We calculate the density of states near the Fermi level and formation energy of 8 crystals of space group Immm. We use AM05 and run the calculations in SIESTA. The table below shows the results. The mean atomic mass is not a calculated result. It follows from the formula alone.

| crystal | DOS within 0.2 eV of the Fermi level (states/eV per atom) | formation energy (eV/atom) | mean atomic mass (u) |
|---|---|---|---|
| Ti2NbN3 | 0.4 | −1.84 | 38 |
| Ti2TaN3 | 0.4 | −1.83 | 53 |
| Ti2MoN3 | 0.4 | −1.56 | 39 |
| Ti2WN3 | 0.4 | −1.49 | 54 |
| Y2AlNi2 | 0.7 | −0.50 | 64 |
| Al2CuAg2 | 0.3 | −0.03 | 67 |
| InAgBi2 | 0.5 | 0.12 | 160 |
| Ni2W3 | 0.7 | 0.14 | 134 |

Ti2NbN3 shows the lowest formation energy, −1.84 eV/atom. Ni2W3 shows the highest, 0.14 eV/atom. The table shows a trend. The formation energy is usually higher in crystals whose mean atomic mass is higher. An exception is Ti2TaN3 against Ti2MoN3: Ti2TaN3 has the higher mean atomic mass of the two (53 u against 39 u), yet its formation energy of −1.83 eV/atom is lower than that of Ti2MoN3 (−1.56 eV/atom).